Calculations with WC in SIESTA supply the work function and surface energy of 6 films that contain tungsten, and the table collects the results.

\begin{tabular}{lrrrr}
\hline
crystal & crystal structure & film & work function (eV) & surface energy (J/m²) \\
\hline
WO2(100) & rutile & 7.5 Å & 5.87 & 1.9 \\
AgW2(001) & Fmmm & 6.9 Å & 5.44 & 4.2 \\
W3Mo2Si10(001) & Fmmm & 11.3 Å & 4.20 & 2.5 \\
TiWO4(100) & I-4m2 & 3.9 Å & 3.90 & 1.0 \\
HfWO4(010) & Pmmm & 17.1 Å & 3.35 & 1.2 \\
NbW(100) & Cmmm & 6.4 Å & 3.29 & 3.9 \\
\hline
\end{tabular}

AgW2(001) stands out with a surface energy of 4.2 J/m², the highest in the table, while the surface energy of TiWO4(100), at 1.0 J/m², is the lowest. No clear trend emerges when the work function is set against the surface energy for the crystals listed here. Averaged over the 3 crystals that contain oxygen, the surface energy comes to 1.4 J/m². The remaining crystals give a mean of 3.5 J/m².